## Films with (100) faces that contain silicon compared by density of states near the Fermi level and work function

The 10 films with (100) faces that contain silicon in this table are compared by density of states near the Fermi level and work function. The calculations used r2SCAN+rVV10 and were run in VASP 6.6.1. All calculations used structures previously relaxed with PBEsol.

\begin{tabular}{lrrrr}
\hline
crystal & crystal structure & film & DOS within 0.2 eV of the Fermi level (states/eV per atom) & work function (eV) \\
\hline
HfTiSi2(100) & – & 7 Å, Hf at the surface & 0.451 & 3.7 \\
Pd2SiGe(100) & P2\_1 & 14.8 Å & 0.326 & 4.7 \\
TiNiSi2(100) & Pmn2\_1 & 5.7 Å & 0.682 & 4.5 \\
LaIrSi3(100) & I4mm & 6.4 Å & 0.353 & 4.1 \\
PdIrSi2(100) & Pmn2\_1 & 8.7 Å & 0.387 & 4.9 \\
Pt4Si2GePb(100) & – & 10 Å, Pb at the surface & 0.256 & 3.9 \\
TiSi(100) & Cmmm & 9.0 Å & 0.711 & 4.0 \\
LuOs2Si2(100) & I4/mmm & 8.2 Å & 0.802 & 4.8 \\
Pt2SiGe(100) & Pmma & 9.8 Å & 0.166 & 4.9 \\
TiPt4Si2Ge(100) & – & 10 Å, Ti at the surface & 0.431 & 4.6 \\
\hline
\end{tabular}

The table shows no clear relation between density of states near the Fermi level and work function.